Calculations with WC in SIESTA were made for 15 crystals of four elements, and the band gaps obtained from them are listed below. The crystal structures had been relaxed beforehand with HSE06. The mean atomic mass listed in the table followed from the formula alone, not from the calculations.

```
crystal     structure  band gap (eV)  mean atomic mass (u)
Ga4CdSb4Se        R3m           0.00                  95.7
Zn2Hg2SeS3        R3m           0.27                  88.4
ZnIn4As4S         R3m           0.00                  85.6
Ba2TaBiO6        C2/m           2.46                  76.1
MgCu2GeSe4        I-4           0.33                  67.5
AlGaTeS2         Imm2           1.93                  57.7
AlGaTeS2           Cc           1.96                  57.7
CdCu2GeS4        Aem2           0.33                  55.0
CdCu2GeS4         I-4           0.66                  55.0
ScZrTaO6       P4_2nm           3.19                  45.9
ZrAl2PbO6         R32           2.15                  44.8
Mg2Zn2SeS3        R3m           1.88                  44.3
BaZrAl2O6         R32           3.08                  37.9
LaYSi2O7         C2/m           4.63                  36.0
LaYSi2O7         C2/c           4.63                  36.0
```

The mean band gap was 3.36 eV for the 6 crystals that contain oxygen and 0.82 eV for the others. The band gap and the mean atomic mass largely ran against each other: a larger band gap usually came with a lower mean atomic mass. This did not hold for Ba2TaBiO6 and CdCu2GeS4 (Aem2). The band gap of Ba2TaBiO6 was larger (2.46 eV against 0.33 eV), while its mean atomic mass was higher (76.1 u against 55.0 u).

As a rule, WC underestimates band gaps compared with measurement.